### Computed minimum direct gap, mean nearest-neighbour distance and density of selected crystals of three elements

For 7 crystals of three elements, the table reports the minimum direct gap, mean nearest-neighbour distance and density, computed at the M06-SX level in VASP 6.6.1.

```
crystal	structure	minimum direct gap (eV)	mean nearest-neighbour distance (Å)	density (g/cm³)
Cd3Se2S	P3m1	1.6	2.5943	5.308
Zn3Se2S	P3m1	2.7	2.3907	4.944
ScInN2	P4/nmm	2.0	2.2510	6.497
ScGaN2	P4/nmm	1.8	2.0414	5.626
CaHfF6	Fm-3m	10.3	2.0280	3.554
ScAlN2	P4/nmm	1.6	1.9977	4.159
CaTiF6	Fm-3m	7.9	1.9201	2.365
```

Values of the mean nearest-neighbour distance lie between 1.9201 Å, for CaTiF6, and 2.5943 Å, for Cd3Se2S. In general, a higher density is accompanied by a larger mean nearest-neighbour distance, with some exceptions.

One case that departs from this is ScInN2, whose density of 6.497 g/cm³ exceeds the 5.308 g/cm³ of Cd3Se2S, while its mean nearest-neighbour distance of 2.2510 Å is smaller than the 2.5943 Å of Cd3Se2S. Along the series ScAlN2 1.9977 Å, ScGaN2 2.0414 Å, ScInN2 2.2510 Å, in which one element is replaced by the next one down its group, the mean nearest-neighbour distance increases at each step.